Table of band gaps for crystals that contain cadmium

For 12 crystals that contain cadmium, the band gaps were calculated with PW91 using Quantum ESPRESSO 7.5. The results are given in the table. The calculations used crystal structures that had been relaxed with PBEsol. The mean atomic mass in the table is determined by the composition alone and is not an output of the calculations.

| crystal | structure | mean atomic mass (u) | band gap (eV) |
|---|---|---|---|
| Na4MgCdCl8 | P2/m | 37 | 4.10 |
| Na2CdCl4 | Pbam | 43 | 3.75 |
| MgZnCd2S4 | I-4 | 55 | 1.84 |
| Zn3Cd2S5 | R3m | 58 | 1.44 |
| MgZnCd2Te2S2 | P1 | 79 | 1.28 |
| MgZnCd2Te4 | I-4 | 103 | 1.25 |
| Cd3SeS2 | Cm | 80 | 0.87 |
| MgCdSeS | R3m | 62 | 0.78 |
| TiCdAs2 | R3m | 78 | 0.30 |
| TiCd | P4/nmm | 80 | 0.00 |
| Cd3AsP | P-6m2 | 89 | 0.00 |
| CdCuP | P6_3/mmc | 69 | 0.00 |

In general, the band gap is smaller where the mean atomic mass is higher. One deviation concerns MgZnCd2Te4 and CdCuP: with 103 u against 69 u, MgZnCd2Te4 has the higher mean atomic mass, yet its band gap, 1.25 eV, is larger than the 0.00 eV of CdCuP.